The table below lists change in volume per atom and density of states near the Fermi level for 11 titanium-doped crystals, all calculated with r2SCAN in the unnamed plane-wave code.

```
crystal     crystal structure                      defect  change in volume (%)  DOS within 0.4 eV of the Fermi level (states/eV per atom)
ScZrGa2Ge2               Amm2  Ti-doped, cell of 36 atoms                -0.907                                                      0.400
TaVC2                  P4/mmm  Ti-doped, cell of 32 atoms                -0.743                                                      0.457
Hf5Ge3               P6_3/mcm  Ti-doped, cell of 32 atoms                -0.547                                                      0.482
W2C                     P-31m  Ti-doped, cell of 27 atoms                -0.078                                                      0.496
Zr5Ge3               P6_3/mcm  Ti-doped, cell of 32 atoms                -0.739                                                      0.515
NbWMo                    P3m1  Ti-doped, cell of 27 atoms                -0.489                                                      0.522
Zr5Te4                   I4/m  Ti-doped, cell of 27 atoms                -0.896                                                      0.648
NbIr                   P4/mmm  Ti-doped, cell of 32 atoms                -0.306                                                      0.805
Pd                        fcc  Ti-doped, cell of 27 atoms                -0.144                                                      1.405
VRu                 CsCl type  Ti-doped, cell of 32 atoms                 0.473                                                      1.512
V                         bcc  Ti-doped, cell of 32 atoms                 0.801                                                      1.595
```

Between Ti-doped ScZrGa2Ge2, at -0.907 %, and Ti-doped V, at 0.801 %, lie all other changes in volume per atom of the table. A larger change in volume per atom goes, on the whole, with a higher density of states near the Fermi level. Ti-doped Hf5Ge3 runs against this tendency: its change in volume per atom of -0.547 % is larger than that of Ti-doped Zr5Te4 (-0.896 %), yet its density of states near the Fermi level, 0.482 states/eV per atom, is lower than the 0.648 states/eV per atom of Ti-doped Zr5Te4.